Values of band gap, effective hole mass and lattice parameter c for 8 crystals of space group P4/nmm that contain tellurium. They were calculated in VASP 6.6.1 with PBEsol.

```
crystal,band gap (eV),hole mass (mₑ),c (Å)
NaLiTe,2.29,0.454,7.290
BaAgTeF,1.57,0.447,9.466
LaCuTeO,1.09,0.399,9.177
KCuTe,0.71,0.315,7.702
LaTeF,0.45,0.378,7.524
BaAuTeF,0.62,0.364,9.107
BaCuTeF,0.86,0.474,9.264
BaLiTeF,2.55,0.625,9.583
```

- A larger band gap mostly goes with a larger effective hole mass in this table.
- An example that breaks the trend is BaAgTeF, whose band gap of 1.57 eV is larger than the 0.86 eV of BaCuTeF, but whose effective hole mass of 0.447 mₑ is smaller than the 0.474 mₑ of BaCuTeF.
- For BaCuTeF 0.474 mₑ, BaAgTeF 0.447 mₑ, BaAuTeF 0.364 mₑ, only one element differs, going down its group. Each step lowers the effective hole mass.

Calculated with PBEsol, band gaps usually come out too small compared with measurement.